This report covers 7 films with (0001) faces. Their ionisation energy, minimum direct gap and electron affinity were obtained from PBE0@PBE calculations carried out with GPAW 26.7.0. We did not relax the structures with the same method. They had been relaxed with PBEsol before these calculations.

| crystal | crystal structure | film | ionisation energy (eV) | minimum direct gap (eV) | electron affinity (eV) |
|---|---|---|---|---|---|
| Ba3GaN3(0001) | P6_3/m | 11.4 Å | 3.88 | 2.319 | 1.67 |
| Y2O3(0001) | R-3c | 7.5 Å | 5.82 | 5.298 | 0.81 |
| In2O3(0001) | R-3c | 4.9 Å | 7.17 | 3.396 | 3.77 |
| GaInO3(0001) | R-3 | 14.1 Å | 7.85 | 4.065 | 3.79 |
| Al2O3(0001) | R-3c | 13.0 Å | 8.35 | 7.345 | 1.00 |
| GeO2(0001) | P3_121 | 7.6 Å | 10.01 | 5.387 | 4.67 |
| SiO2(0001) | P3_221 | 7.3 Å | 10.28 | 6.352 | 3.97 |

Sorted from the highest ionisation energy to the lowest ionisation energy, the list starts with SiO2(0001) at 10.28 eV and ends with Ba3GaN3(0001) at 3.88 eV. Most crystals with a higher ionisation energy also show a larger minimum direct gap, but this holds as a tendency rather than a rule. Compare In2O3(0001) with Y2O3(0001). Although In2O3(0001) has a higher ionisation energy (7.17 eV versus 5.82 eV), its minimum direct gap is smaller (3.396 eV versus 5.298 eV).